### Results for crystals that contain arsenic: densities of states near the Fermi level

We calculate densities of states near the Fermi level for 12 crystals that contain arsenic with PBE, running CP2K 2026.2, and list the results below. We take structures that were relaxed beforehand with PBEsol, not with the method of these calculations. The mean atomic mass is not a calculated result. It follows directly from the formula.

| crystal | structure | DOS within 0.2 eV of the Fermi level (states/eV per atom) | mean atomic mass (u) |
|---|---|---|---|
| Sr2CuAsO6 | Fm-3m | 0.517 | 41 |
| VAs | NiAs type | 0.665 | 63 |
| LaCrAsS | P4/nmm | 0.215 | 74 |
| SrAg2As2 | P4/nmm | 0.298 | 91 |
| NiRhAs | P4/nmm | 0.163 | 79 |
| Ga3AsPN | Cm | 0.014 | 55 |
| MnRuAs | P-62m | 0.412 | 77 |
| Co2AsP | Pmn2_1 | 0.537 | 56 |
| CrAsP | C2/m | 0.255 | 53 |
| Zn3Ge2As2O2 | I4/mmm | 0.072 | 58 |
| LuWAs3 | R-3c | 0.620 | 117 |
| LaFeAsO | P4/nmm | 0.486 | 71 |

VAs has the highest density of states near the Fermi level in the table, at 0.665 states/eV per atom, and Ga3AsPN the lowest, at 0.014 states/eV per atom. Comparing the mean atomic mass with the density of states near the Fermi level across the table reveals no clear pattern. Ga3AsPN matches Co2AsP closely in mean atomic mass (55 u against 56 u) but not in density of states near the Fermi level, where it has 0.014 states/eV per atom against 0.537 states/eV per atom.